Set: 10 crystals of space group P-3m1 that contain antimony. Quantities: density and mean nearest-neighbour distance. Source: PBE calculations in the unnamed code.

```json
[
  {"crystal": "Mn3In2Co6Sb", "density (g/cm³)": 8.986, "mean nearest-neighbour distance (Å)": 2.560},
  {"crystal": "Mn3Ga2Co6Sb", "density (g/cm³)": 8.770, "mean nearest-neighbour distance (Å)": 2.469},
  {"crystal": "HfTiSbP", "density (g/cm³)": 8.094, "mean nearest-neighbour distance (Å)": 2.598},
  {"crystal": "Mn3Al2Co6Sb", "density (g/cm³)": 7.852, "mean nearest-neighbour distance (Å)": 2.460},
  {"crystal": "GaIn2Sb3", "density (g/cm³)": 6.701, "mean nearest-neighbour distance (Å)": 2.982},
  {"crystal": "GaIn2SbAs2", "density (g/cm³)": 6.575, "mean nearest-neighbour distance (Å)": 2.833},
  {"crystal": "AlIn2Sb3", "density (g/cm³)": 6.296, "mean nearest-neighbour distance (Å)": 2.965},
  {"crystal": "CaCd2Sb2", "density (g/cm³)": 5.725, "mean nearest-neighbour distance (Å)": 2.982},
  {"crystal": "CaMn2Sb2", "density (g/cm³)": 5.093, "mean nearest-neighbour distance (Å)": 2.761},
  {"crystal": "Cs3Sb2Br9", "density (g/cm³)": 3.949, "mean nearest-neighbour distance (Å)": 3.045}
]
```

In most cases, where the mean nearest-neighbour distance is larger, the density is lower. Not all pairs follow the trend. GaIn2Sb3 has a larger mean nearest-neighbour distance than CaMn2Sb2 (2.982 Å vs. 2.761 Å). Its density is higher, though: 6.701 g/cm³ vs. 5.093 g/cm³.

PBE tends to overestimate volumes slightly. As a result, densities are slightly underestimated. These results say nothing about whether each crystal can be made. Some of the crystals are only known on paper.